## Table of calculated maximum shift of a host atom and defect formation energy: silicon interstitials

The maximum shift of a host atom and defect formation energy of 8 silicon interstitials are listed in the table below. All values were calculated with PET-MAD-S 1.6 in UPET.

```
crystal     crystal structure                             defect  max. shift of a host atom (Å)  defect formation energy (eV)
Si4Ge                      Cm  Si interstitial, cell of 31 atoms                           0.08                           4.0
Si3Ge                    Imm2  Si interstitial, cell of 33 atoms                           0.10                           3.7
Zr3HfSi4S4               I4mm  Si interstitial, cell of 25 atoms                           0.20                           4.4
FePtSi4                  R-3m  Si interstitial, cell of 25 atoms                           0.38                           2.3
SrSi2                  P4_332  Si interstitial, cell of 25 atoms                           1.21                           2.5
LaYSi                  I4/mmm  Si interstitial, cell of 31 atoms                           1.79                           0.1
Si4GeC3                 P-43m  Si interstitial, cell of 65 atoms                           1.87                           3.5
Sr2Cu2SiGe               Pmm2  Si interstitial, cell of 25 atoms                           2.61                           0.7
```

An inverse relation between maximum shift of a host atom and defect formation energy is seen: the crystals with a larger maximum shift of a host atom mostly show a lower defect formation energy. Counter to the trend, the Si interstitial in Si4GeC3 shows a defect formation energy of 3.5 eV, which is higher than the 2.3 eV found for the Si interstitial in FePtSi4, even though the Si interstitial in Si4GeC3 has the larger maximum shift of a host atom (1.87 Å against 0.38 Å). The highest defect formation energy in the table is found for the Si interstitial in Zr3HfSi4S4 (4.4 eV), and the lowest defect formation energy for the Si interstitial in LaYSi (0.1 eV). The defects are treated as neutral, and their energies refer to atoms exchanged with the pure elements.